**Computed outward shift of the neighbours and defect formation energy of selected point defects in crystals that contain germanium**

For this report I calculated the outward shift of the neighbours and defect formation energy of 17 point defects in crystals that contain germanium, using PET-OMat-S in UPET, and the results are gathered in the table below.

| crystal | crystal structure | defect | mean outward shift of neighbours (Å) | defect formation energy (eV) |
|---|---|---|---|---|
| ThRu2Ge2 | I4/mmm | Th vacancy, cell of 24 atoms | 0.01 | 4.16 |
| Hf2Ge | I4/mcm | Hf-on-Ge antisite, −2% biaxial strain in the (001) plane, cell of 24 atoms | 0.06 | 4.69 |
| GeBiTe2 | R-3m | Te-on-Ge antisite, cell of 28 atoms | 0.16 | 0.45 |
| Ge4Te3Se | Pm | Se-on-Te antisite (site 1 of 2), cell of 32 atoms | -0.06 | -0.21 |
| SiGe2Sn3N8 | Pm | Sn-on-Ge antisite (site 2 of 2), cell of 28 atoms | 0.14 | 1.19 |
| Si8GeC3 | P3m1 | Ge-on-Si antisite (site 5 of 8), cell of 36 atoms | 0.09 | 0.45 |
| Zr3GeO8 | I-42m | Ge-on-Zr antisite (8-fold site), cell of 24 atoms | -0.05 | 8.17 |
| ScZrGa2Ge2 | Amm2 | Ga vacancy (site 1 of 2), cell of 35 atoms | -0.06 | 0.83 |
| Ti3TaSi3Ge | Pmm2 | Si-on-Ti antisite (site 3 of 3), cell of 32 atoms | 0.04 | 1.55 |
| GeSb4Te4 | P-3m1 | Sb vacancy (3-fold site), cell of 35 atoms | 0.01 | 1.22 |
| Si4Ge3Sn2C3 | P3m1 | Sn vacancy (4-fold site), cell of 35 atoms | 0.29 | 4.22 |
| Si5Ge6Sn | Cm | Sn-on-Si antisite (site 4 of 5), cell of 36 atoms | 0.17 | 0.21 |
| Si3Ge5 | P3m1 | Ge vacancy (site 3 of 5), cell of 31 atoms | -0.19 | 2.55 |
| SiGe5Sn2 | R3m | Si-on-Ge antisite (site 2 of 5), cell of 32 atoms | -0.04 | 0.13 |
| ZnGeN2 | R3m | Ge-on-Zn antisite, cell of 28 atoms | -0.12 | 0.88 |
| Si4GeC3 | Pm | Si vacancy (site 4 of 8), cell of 31 atoms | 0.13 | 0.83 |
| Ge2SiN4 | spinel | Si-on-Ge antisite, cell of 28 atoms | -0.07 | -2.39 |

The outward shift of the neighbours ranges from -0.19 Å for the Ge vacancy in Si3Ge5 up to 0.29 Å for the Sn vacancy in Si4Ge3Sn2C3. For these crystals, the defect formation energy and the outward shift of the neighbours seem to vary independently of each other.

The 3 crystals that contain carbon have a mean outward shift of the neighbours of 0.17 Å, whereas the others have a mean of 0.00 Å. The Th vacancy in ThRu2Ge2 and the Sn vacancy in Si4Ge3Sn2C3 have almost the same defect formation energy (4.16 eV and 4.22 eV), but their outward shift of the neighbours differs clearly, at 0.01 Å and 0.29 Å.